Calculations with PBEsol in the unnamed code supplied the maximum shift of a host atom, defect formation energy and maximum gap near the Fermi level for the 14 point defects in crystals that contain nitrogen listed here.

```
crystal     crystal structure                                                                                       defect  max. shift of a host atom (Å)  defect formation energy (eV)  max. gap near the Fermi level (eV)
Sc3Ga2InN6               P3m1                                                          Sc-on-In antisite, cell of 48 atoms                            0.1                        -4.474                                 1.0
Al2GaN3                Cmc2_1                                            Ga-on-Al antisite (site 2 of 2), cell of 48 atoms                            0.1                         1.787                                 3.2
GaN                  wurtzite                    Li interstitial, +2% biaxial strain in the (0001) plane, cell of 37 atoms                            0.1                         1.860                                 1.6
ScInN2                   P3m1  N vacancy (next to 3 In and 1 Sc), −2% biaxial strain in the (0001) plane, cell of 35 atoms                            0.1                         1.864                                 1.6
Ge3N4                   Fd-3m                                                                  N vacancy, cell of 27 atoms                            0.1                         2.374                                 0.8
YSc2Ga2N5                R-3m                                          N vacancy (next to 3 Ga and 3 Sc), cell of 29 atoms                            0.1                         2.632                                 0.7
SiGe5N8                    Pm                                                    N vacancy (site 2 of 8), cell of 27 atoms                            0.2                         3.514                                 1.4
ScAlN2                 P4/mmm                                          N vacancy (next to 2 Al and 4 Sc), cell of 31 atoms                            0.1                         3.648                                 0.3
Ga2InN3                    Cm                                                            Cu interstitial, cell of 25 atoms                            0.1                         4.039                                 0.2
Ga3AsN2                Cmc2_1                                                            Ga interstitial, cell of 37 atoms                            0.6                         5.123                                 0.7
ScGaN2                   R-3m                                                                 Ga vacancy, cell of 27 atoms                            0.2                         5.632                                 1.6
Ga3InN4                P6_3mc                                                            Ga interstitial, cell of 49 atoms                            1.2                         6.437                                 1.1
Y2ScGaN4                  R3m                                                    Y vacancy (site 2 of 2), cell of 31 atoms                            0.2                         8.364                                 0.8
Sc7AlN8                  C2/m                                                   Sc vacancy (site 1 of 4), cell of 31 atoms                            0.2                         9.691                                 0.5
```

Of all the entries, the Sc vacancy in Sc7AlN8 shows the highest defect formation energy and the Sc-on-In antisite in Sc3Ga2InN6 the lowest: 9.691 eV against -4.474 eV. Broadly speaking, maximum shift of a host atom and defect formation energy increase together in this table. The tendency does not hold everywhere. For the Ga interstitial in Ga3AsN2, the maximum shift of a host atom is 0.6 Å, above the 0.2 Å of the Y vacancy in Y2ScGaN4, but the defect formation energy of the Ga interstitial in Ga3AsN2, 5.123 eV, is lower than that of the Y vacancy in Y2ScGaN4, 8.364 eV. One more counterexample is found in the N vacancy in SiGe5N8 and the Cu interstitial in Ga2InN3. Even though the N vacancy in SiGe5N8 has the larger maximum shift of a host atom of the two (0.2 Å versus 0.1 Å), the defect formation energy of the N vacancy in SiGe5N8 is lower, at 3.514 eV compared with 4.039 eV. Each defect is neutral, and its energy is calculated for atoms exchanged with the pure elements.